Calculated substitution energy, change in volume per atom and distance to the site's neighbours of titanium-doped crystals

The following table gives calculated values for the substitution energy, change in volume per atom and distance to the site's neighbours of 6 titanium-doped crystals. All values come from r2SCAN+SOC calculations performed in the unnamed plane-wave code.

| crystal | crystal structure | defect | substitution energy (eV) | change in volume (%) | mean distance to neighbours (Å) |
|---|---|---|---|---|---|
| LuH2 | fluorite | Ti-doped, cell of 24 atoms | 1.15 | -4.19 | 2.008 |
| HfB2 | P6/mmm | Ti-doped, cell of 24 atoms | 0.08 | -1.52 | 2.473 |
| TaC | rock salt | Ti-doped, cell of 54 atoms | -1.15 | -0.23 | 2.227 |
| NbCu3S4 | P-43m | Ti-doped, cell of 32 atoms | -0.22 | -0.22 | 2.270 |
| Pd | fcc | Ti-doped, cell of 27 atoms | -3.51 | -0.16 | 2.725 |
| Nb3In | Pm-3n | Ti-doped, cell of 32 atoms | -0.29 | -0.06 | 3.086 |

As a rule, those crystals whose change in volume per atom is larger have a substitution energy that is lower. Not every crystal fits. Ti-doped NbCu3S4 has a larger change in volume per atom than Ti-doped TaC (-0.22 % against -0.23 %), but a higher substitution energy (-0.22 eV against -1.15 eV). The substitution energy ranges from -3.51 eV for Ti-doped Pd to 1.15 eV for Ti-doped LuH2.